Band gap, ionisation energy and electron affinity for a set of films with (010) faces

This file holds band gap, ionisation energy and electron affinity for 7 films with (010) faces. The values come from PBE0@PBE calculations run in GPAW. Before these calculations, all structures had been relaxed with LDA.

\begin{tabular}{lrrrrr}
\hline
crystal & crystal structure & film & band gap (eV) & ionisation energy (eV) & electron affinity (eV) \\
\hline
YTaO4(010) & P2/c & 5.4 Å & 7.479 & 9.262 & 1.8 \\
ZrHfO4(010) & Pmmn & 7.1 Å & 6.135 & 7.265 & 1.1 \\
SnSiO4(010) & Cmmm & 12.7 Å & 4.266 & 8.955 & 4.7 \\
ZrO2(010) & P2\_1/c & 7.8 Å & 4.186 & 5.130 & 0.9 \\
ZnCdHgS3(010) & Imm2 & 7.9 Å & 3.011 & 6.737 & 3.7 \\
SrLiSb(010) & Pnma & 9.5 Å & 2.270 & 3.765 & 1.5 \\
Al3Sb2As(010) & Imm2 & 6.3 Å & 1.271 & 5.816 & 4.5 \\
\hline
\end{tabular}

The table shows a trend. Where the ionisation energy is higher, the band gap is mostly larger. One exception is SnSiO4(010). It has a higher ionisation energy than ZrHfO4(010) (8.955 eV against 7.265 eV), but its band gap is smaller (4.266 eV against 6.135 eV). The ionisation energy is highest for YTaO4(010) and lowest for SrLiSb(010). The values are 9.262 eV and 3.765 eV. The 4 crystals that contain oxygen have a mean ionisation energy of 7.653 eV. The others have a mean of 5.439 eV.